Computed surface energy, mean nearest-neighbour distance, ionisation energy and band gap for films that contain tellurium

What the table holds is the surface energy, mean nearest-neighbour distance, ionisation energy and band gap of 11 films that contain tellurium, and every value comes from a PBEsol calculation run in Quantum ESPRESSO.

| crystal | crystal structure | film | surface energy (J/m²) | mean nearest-neighbour distance (Å) | ionisation energy (eV) | band gap (eV) |
|---|---|---|---|---|---|---|
| Cd4HgTe5(100) | Imm2 | 4.6 Å | 0.2 | 2.7458 | 5.29 | 1.79 |
| Cd3HgTe3Se(11-20) | R3m | 9.1 Å | 0.2 | 2.7125 | 5.27 | 1.14 |
| Cd3Hg2Te5(100) | I-4m2 | 6.9 Å | 0.2 | 2.7787 | 5.05 | 1.03 |
| Cd2TeSe(11-20) | R3m | 8.9 Å | 0.3 | 2.6435 | 5.47 | 1.31 |
| Cd5TeSeS3(11-20) | R3m | 4.2 Å | 0.3 | 2.5061 | 5.75 | 2.01 |
| InCuTe2(110) | I-42d | 4.4 Å | 0.3 | 2.5789 | 4.84 | 0.92 |
| CdPb4Te4S(11-20) | R3m | 6.6 Å | 0.4 | 2.8564 | 4.53 | 0.23 |
| BaTe(110) | rock salt | 7.4 Å | 0.6 | 3.4229 | 3.61 | 0.86 |
| YTeF(100) | P4/nmm | 12.2 Å | 0.7 | 2.5205 | 4.50 | 0.79 |
| KMo3Te3(0001) | P6_3/m | 9.1 Å | 0.9 | 2.7847 | 4.41 | 0.24 |
| RuTe2(001) | Pa-3 | 12.8 Å | 1.1 | 2.5911 | 4.88 | 0.23 |

On the whole, ionisation energy and band gap go up together, in the sense that crystals whose ionisation energy is higher mostly have a larger band gap. One exception is RuTe2(001) against BaTe(110): RuTe2(001) has the higher ionisation energy (4.88 eV against 3.61 eV), yet its band gap is smaller, 0.23 eV against 0.86 eV. On average, the 3 crystals that contain selenium come to a band gap of 1.49 eV, while the remaining crystals average 0.76 eV.